Crystals of space group P3m1, calculated Poisson's ratio, elastic constant C44, elastic constant C11 and band gap

For 15 crystals of space group P3m1, the Poisson's ratio, elastic constant C44, elastic constant C11 and band gap were calculated with PBE in VASP 6.6.1. The values are given below.

```
crystal	Poisson's ratio	C44 (GPa)	C11 (GPa)	band gap (eV)
HfMoCN	0.2504	135.6	495.1	0.0
InBAsN	0.2599	40.2	205.8	0.0
CaTiSeO2	0.3295	59.3	138.8	0.7
GaIn2P3	0.2646	31.4	114.8	0.4
ScAlP2	0.3828	10.9	99.5	1.6
Mg2PBr	0.3245	8.0	91.9	1.8
GaIn2As3	0.2728	24.9	91.2	0.0
Al4Bi2SbP	0.2759	21.4	82.7	0.0
Al2Ga3InSb6	0.2563	23.3	82.1	0.0
Mg3Zn2CdSe6	0.3320	15.3	76.8	1.2
Mg2Hg2SeS3	0.3511	14.3	74.7	0.5
GaIn2Sb2N	0.3206	19.9	70.7	0.0
CaZnCdS3	0.4385	0.6	68.6	1.5
GaIn2Sb3	0.2755	18.6	68.2	0.0
Mg5HgTe4Se2	0.3409	11.6	55.7	0.7
```

Where the Poisson's ratio is higher, the elastic constant C44 is mostly lower. Against the tendency, the elastic constant C44 of CaTiSeO2 is higher than that of Al2Ga3InSb6 (59.3 GPa against 23.3 GPa), although CaTiSeO2 has the higher Poisson's ratio (0.3295 against 0.2563). Mg2Hg2SeS3 and Mg2PBr likewise depart from the tendency. The Poisson's ratio of Mg2Hg2SeS3 is higher (0.3511 against 0.3245), but its elastic constant C44, at 14.3 GPa, is higher than the 8.0 GPa of Mg2PBr. Averaged over the 3 crystals that contain nitrogen, the elastic constant C44 is 65.2 GPa. Over the remaining crystals it is 20.0 GPa. Elastic constant C44: maximum for HfMoCN (135.6 GPa), minimum for CaZnCdS3 (0.6 GPa). A steady fall in the elastic constant C44 is found down the group in GaIn2P3 31.4 GPa, GaIn2As3 24.9 GPa, GaIn2Sb3 18.6 GPa.

It is not shown by these calculations that all of the crystals can be made. Some exist only on paper.